# Crystals that contain selenium: density and volume per atom

For 9 crystals that contain selenium, I calculated density and volume per atom with PBE in VASP, and the table collects them. Unlike the other columns, the mean atomic mass follows from the formula alone.

```
crystal,density (g/cm³),volume per atom (Å³),mean atomic mass (u)
Be2SeO4 (F-43m),2.88,13.3,23
Be3Se4 (P-4m2),4.29,19.0,49
Nb2PdSe4 (P-4m2),7.51,19.2,87
Nb2SnSe (P4/nmm),7.86,20.3,96
ZnSe7 (Pm-3m),5.87,21.9,77
K2HfSe3 (P-3m1),5.67,24.1,82
In4PtSe (P4/mmm),7.63,26.6,122
Mg2CdSe3 (P3m1),3.95,27.9,66
Pb2Se (rutile),7.52,36.3,164
```

Of all entries, Nb2SnSe shows the highest density, 7.86 g/cm³, and Be2SeO4 the lowest, 2.88 g/cm³. Crystals with a higher density mostly have a higher mean atomic mass as well, though not in every case.

Nb2SnSe goes against this: its density is higher than that of Pb2Se (7.86 g/cm³ against 7.52 g/cm³), yet its mean atomic mass is lower, 96 u against 164 u. More room per atom is the whole story here. Pb2Se has 36.3 Å³ per atom and Nb2SnSe only 20.3 Å³, so even with heavier atoms Pb2Se ends up less dense.